None of the numbers below were measured. The birefringence, minimum optical phonon frequency and mean nearest-neighbour distance of these 18 crystals of two elements were calculated with r2SCAN+D4 in the unnamed plane-wave code.

| crystal | structure | birefringence, extraordinary less ordinary index | min. optical phonon at Γ (cm⁻¹) | mean nearest-neighbour distance (Å) |
|---|---|---|---|---|
| AcCl3 | P6_3/m | 0.06 | 66 | 3.016 |
| AlN | wurtzite | 0.05 | 250 | 1.883 |
| MgO | wurtzite | 0.03 | 199 | 1.966 |
| SiO2 | Pa-3 | 0.00 | 347 | 1.812 |
| AcI3 | P6_3/m | 0.08 | 52 | 3.424 |
| MgSe | P6_3mc | 0.00 | 20 | 2.566 |
| AlN | P6_3/mmc | 0.09 | 275 | 1.897 |
| Li2O | antifluorite | 0.00 | 466 | 1.975 |
| GaN | wurtzite | 0.03 | 143 | 1.939 |
| SiC | wurtzite | 0.07 | 271 | 1.879 |
| MgSe | R3m | 0.01 | 37 | 2.566 |
| ZnO2 | Pa-3 | 0.00 | 132 | 1.684 |
| CdF2 | fluorite | 0.00 | 228 | 2.328 |
| CaF2 | fluorite | 0.00 | 266 | 2.351 |
| AcBr3 | P6_3/m | 0.07 | 59 | 3.199 |
| La2O3 | P-3m1 | -0.03 | 104 | 2.433 |
| ZnS | wurtzite | 0.02 | 71 | 2.325 |
| BN | wurtzite | 0.04 | 488 | 1.558 |

Look down the table and a trend appears: crystals whose mean nearest-neighbour distance is larger usually have a minimum optical phonon frequency that is lower. Not every crystal fits. Li2O has a mean nearest-neighbour distance of 1.975 Å and ZnO2 one of 1.684 Å, so the mean nearest-neighbour distance of Li2O is larger. Yet the minimum optical phonon frequency of Li2O is higher: 466 cm⁻¹ against 132 cm⁻¹.

Although the mean nearest-neighbour distance of CaF2 (2.351 Å) is close to that of ZnS (2.325 Å), the two differ clearly in minimum optical phonon frequency: 266 cm⁻¹ for CaF2, 71 cm⁻¹ for ZnS. The 3 crystals that contain actinium have a mean minimum optical phonon frequency of 59 cm⁻¹, compared with 220 cm⁻¹ for the rest.